The table lists electron affinity and ionisation energy for 13 films that contain sulfur. All values were calculated with r2SCAN in VASP. The geometries come from an earlier relaxation with PBEsol.

```
crystal,crystal structure,film,electron affinity (eV),ionisation energy (eV)
PbSnS2(110),P4/mmm,5.8 Å,2.71,4.380
Mg5SeS4(11-20),R3m,6.0 Å,2.75,6.223
MgZnSeS(11-20),R3m,4.0 Å,3.09,6.337
Na3PS4(001),–,"14 Å, S at the surface",3.15,6.017
MgCd3Te2S2(11-20),R3m,4.3 Å,3.33,6.002
Pb2TeS(110),P4/mmm,6.3 Å,3.33,4.459
Na4SnS4(001),P-42_1c,6.9 Å,3.57,6.196
Pb4Te2SeS(010),C2/m,8.8 Å,3.62,4.864
Ga2CS(11-20),R3m,10.5 Å,3.91,5.213
SnS(010),Pnma,8.0 Å,3.97,5.302
Ge4SnTe2S3(11-20),R3m,8.1 Å,4.00,4.922
Ir2SbAsS2(001),P2_1,17.7 Å,4.51,5.126
Ce2SO2(0001),–,"12 Å, S at the surface",5.68,5.705
```

The ionisation energy is highest for MgZnSeS(11-20) (6.337 eV) and lowest for PbSnS2(110) (4.380 eV). In this table, the ionisation energy does not clearly track the electron affinity. The table can be split by whether the crystals contain lead. The 3 that do have a mean ionisation energy of 4.568 eV. The others have a mean of 5.704 eV.